We start from a table of 10 crystals of two elements. The columns give the density and mean nearest-neighbour distance, which were obtained from SevenNet-0 calculations run in SevenNet 0.13.0. The mean atomic mass is not a result of the calculations. It follows directly from the chemical formula.

```
crystal   structure  density (g/cm³)  mean atomic mass (u)  mean nearest-neighbour distance (Å)
PtSn4          Ccce              9.0                   134                                2.831
BaTe      rock salt              5.0                   132                                3.538
ReGe2          C2/m             11.2                   110                                2.563
GeSn3         I-42d              6.7                   107                                2.923
W6C5           C2/m             15.7                   106                                2.112
Pd4Se       P-42_1c             10.3                   101                                2.487
BaGa2        P6/mmm              5.2                    92                                2.931
MgPd3    Cu3Au type              9.1                    86                                2.813
LaCl3        P6_3/m              3.7                    61                                2.952
Mn3Al      P6_3/mmc              6.7                    48                                2.495
```

Here the two properties run against each other: where the mean nearest-neighbour distance is larger, the density is usually lower. Compare MgPd3 and Mn3Al. MgPd3 has the larger mean nearest-neighbour distance, 2.813 Å against 2.495 Å. But its density, 9.1 g/cm³, is higher than the 6.7 g/cm³ of Mn3Al. If we sort by mean nearest-neighbour distance, BaTe comes out on top with 3.538 Å and W6C5 ends up last with 2.112 Å.